# Crystals of space group P3m1 that contain selenium: effective electron mass, lattice parameter a, elastic constant C13 and longitudinal speed of sound

We calculated the effective electron mass, lattice parameter a, elastic constant C13 and longitudinal speed of sound of 9 crystals of space group P3m1 that contain selenium with PBEsol in the unnamed plane-wave code, and the results are listed below.

```
crystal      electron mass (mₑ)  a (Å)  C13 (GPa)  longitudinal speed of sound (km/s)
BeCd5Se3S3                  0.1  4.090         43                               4.007
Zn2Cd4SeS5                  0.1  4.021         45                               4.292
MgCd5Te3Se3                 0.1  4.434         31                               3.405
MgZn5Te3Se3                 0.1  4.158         31                               3.926
Mg2Cd4SeS5                  0.1  4.110         41                               4.413
Zn2BeSe2S                   0.2  3.801         43                               5.012
BeCd2Se3                    0.1  4.056         41                               3.877
Mg3TeSeS                    0.2  4.244         32                               4.464
Zn2TeSe                     0.1  4.132         32                               4.007
```

As a rule of thumb, the elastic constant C13 tends to be lower where the lattice parameter a is larger. There are exceptions. Not every crystal fits, though. BeCd5Se3S3 has a larger lattice parameter a than BeCd2Se3 (4.090 Å against 4.056 Å), yet a higher elastic constant C13 (43 GPa against 41 GPa).